**Calculated density of states near the Fermi level and maximum atomic spin moment of crystals of four elements**

For 9 crystals of four elements, we calculated density of states near the Fermi level and maximum atomic spin moment with LDA, using FLEUR. The results are given in the following table. The geometries were taken from an earlier relaxation with PBEsol. Only the mean atomic mass is not a calculated quantity here. It is fixed by the formula.

```
crystal,structure,DOS within 0.2 eV of the Fermi level (states/eV per atom),mean atomic mass (u),max. spin moment of an atom (μB)
MnFe2Ni2Pd,Cm,1.1,65,2.9
FeCoNiPt,Pmmm,0.8,92,2.8
MnFeCo3Ni3,P4mm,1.4,58,2.5
MnFeCo5Pt,Pmmm,1.8,75,2.4
MnHgSeS,R3m,0.5,92,2.3
TiTa2CN2,P-6m2,0.7,75,0.0
InCuSn2O6,Pmm2,0.2,51,0.0
TiTaN2O,Fmmm,0.6,55,0.0
Ba2TiRuO6,P4/mmm,0.4,52,0.0
```

The mean maximum atomic spin moment is 0.5 μB for the crystals outside the group of 4 that contain iron, and 2.6 μB within that group. There is a general tendency for the maximum atomic spin moment to be larger in crystals whose density of states near the Fermi level is higher. An exception is found in MnFeCo5Pt and MnFe2Ni2Pd. The density of states near the Fermi level is 1.8 states/eV per atom for MnFeCo5Pt and 1.1 states/eV per atom for MnFe2Ni2Pd, so MnFeCo5Pt has the higher density of states near the Fermi level, while its maximum atomic spin moment, 2.4 μB, is smaller than that of MnFe2Ni2Pd, 2.9 μB. Whether each of these crystals can be made is not answered by calculations of this type, and some exist only on paper.